# Computed density and transverse speed of sound of crystals of space group Cm that contain oxygen

We calculated the density and transverse speed of sound of 10 crystals of space group Cm that contain oxygen with SevenNet-l3i5+D3(BJ), using SevenNet 0.13.0, and the results are collected in the table.

| crystal | density (g/cm³) | transverse speed of sound (km/s) |
|---|---|---|
| Cs3Rb5O4 | 3.74 | 1.0 |
| KPTeH2O3 | 3.18 | 1.9 |
| In2Cd3SnO8 | 6.63 | 1.9 |
| HfTi2Pb3O9 | 8.70 | 2.3 |
| MgZn4CdO6 | 5.35 | 2.5 |
| HfIn2SiO7 | 6.04 | 2.6 |
| Y2HfTiO7 | 5.00 | 2.6 |
| SnSiO3 | 5.10 | 2.7 |
| AlInO3 | 5.63 | 3.3 |
| ScTaNbAlO8 | 5.06 | 3.3 |

Knowing the density of a crystal in this table tells us little about its transverse speed of sound. The highest density in the table belongs to HfTi2Pb3O9, at 8.70 g/cm³, and the lowest to KPTeH2O3, at 3.18 g/cm³. The mean density is 6.58 g/cm³ for the 3 crystals that contain hafnium and 4.96 g/cm³ for all the others.